The table below lists lattice parameter b, formation energy and lattice parameter a for 7 crystals of space group Immm that contain gallium. These are calculated values, obtained with r2SCAN using the unnamed plane-wave code.

| crystal | b (Å) | formation energy (eV/atom) | a (Å) |
|---|---|---|---|
| Ga3RuC4 | 4.108 | 0.743 | 3.0746 |
| Y3Ga8 | 4.212 | −0.630 | 4.1548 |
| Ga8Cd3 | 4.221 | 0.114 | 4.0162 |
| Ca3Ga8 | 4.295 | −0.518 | 4.2663 |
| Ga8Pb3 | 4.387 | 0.061 | 4.2860 |
| Sc4GaN5 | 4.484 | −1.758 | 3.1447 |
| YGa2N3 | 4.679 | −0.663 | 3.1157 |

I could not see any consistent connection between the lattice parameters b and the lattice parameters a in this set.